### Computed reflectance at 589 nm, mean nearest-neighbour distance and extinction coefficient at 193 nm of selected crystals that contain copper

This table contains 6 crystals that contain copper together with their reflectance at 589 nm, mean nearest-neighbour distance and extinction coefficient at 193 nm, each calculated with optPBE-vdW as implemented in VASP 6.6.1.

```
crystal      structure  reflectance at 589 nm (%)  mean nearest-neighbour distance (Å)  extinction coefficient at 193 nm
CuInS2           P-4m2                       25.3                                 2.39                               1.5
CuAgHgSiSe4        I-4                       27.2                                 2.45                               1.7
In4Cu4Se5S3       Imm2                       27.3                                 2.43                               1.8
MgCuAgSiSe4        I-4                       27.1                                 2.43                               2.0
ZnCuAgSiSe4        I-4                       27.5                                 2.42                               2.1
InCuSe2          P-4m2                       27.7                                 2.52                               2.1
```

A higher extinction coefficient at 193 nm is mostly accompanied by a higher reflectance at 589 nm in this table. An exception is MgCuAgSiSe4: its extinction coefficient at 193 nm is higher than that of CuAgHgSiSe4 (2.0 against 1.7), yet its reflectance at 589 nm is lower (27.1 % against 27.2 %).